Listed below are 11 crystals that contain zirconium with their effective hole mass and band gap, as calculated with PBE in GPAW. The geometries used here came from an earlier relaxation with PBEsol. Mean atomic masses were taken from the composition given by each formula and were not part of the calculated results.

```json
[
  {"crystal": "ZrSiO4", "structure": "I4_1/amd", "hole mass (mₑ)": 2.416, "band gap (eV)": 4.7, "mean atomic mass (u)": 30.6},
  {"crystal": "ZrHf2TiO8", "structure": "I-4", "hole mass (mₑ)": 1.625, "band gap (eV)": 3.5, "mean atomic mass (u)": 52.0},
  {"crystal": "Zr3TiO8", "structure": "Pmm2", "hole mass (mₑ)": 1.588, "band gap (eV)": 2.6, "mean atomic mass (u)": 37.5},
  {"crystal": "ZrHfSi2O8", "structure": "I-4", "hole mass (mₑ)": 1.476, "band gap (eV)": 4.4, "mean atomic mass (u)": 37.8},
  {"crystal": "ZrSi4C5", "structure": "I-4", "hole mass (mₑ)": 1.318, "band gap (eV)": 1.8, "mean atomic mass (u)": 26.4},
  {"crystal": "ZrSi5N8", "structure": "Pm", "hole mass (mₑ)": 1.230, "band gap (eV)": 2.7, "mean atomic mass (u)": 24.6},
  {"crystal": "Sr2ZrSnO6", "structure": "P4/m", "hole mass (mₑ)": 1.179, "band gap (eV)": 3.4, "mean atomic mass (u)": 48.1},
  {"crystal": "ZrHfPb2O6", "structure": "P4mm", "hole mass (mₑ)": 0.566, "band gap (eV)": 2.2, "mean atomic mass (u)": 78.0},
  {"crystal": "ZrHfTi2Pb4O12", "structure": "I4mm", "hole mass (mₑ)": 0.519, "band gap (eV)": 2.3, "mean atomic mass (u)": 69.3},
  {"crystal": "ZrS2", "structure": "P2_1/c", "hole mass (mₑ)": 0.449, "band gap (eV)": 0.6, "mean atomic mass (u)": 51.8},
  {"crystal": "Zr3TiS8", "structure": "Pmm2", "hole mass (mₑ)": 0.388, "band gap (eV)": 0.8, "mean atomic mass (u)": 48.2}
]
```

The table showed a tendency for crystals of larger band gap to have a larger effective hole mass. An exception was Sr2ZrSnO6: its band gap of 3.4 eV was larger than the 2.6 eV of Zr3TiO8, yet its effective hole mass, 1.179 mₑ, was smaller than that of Zr3TiO8, 1.588 mₑ. The 4 crystals that contain silicon had a mean effective hole mass of 1.610 mₑ, the others a mean of 0.902 mₑ.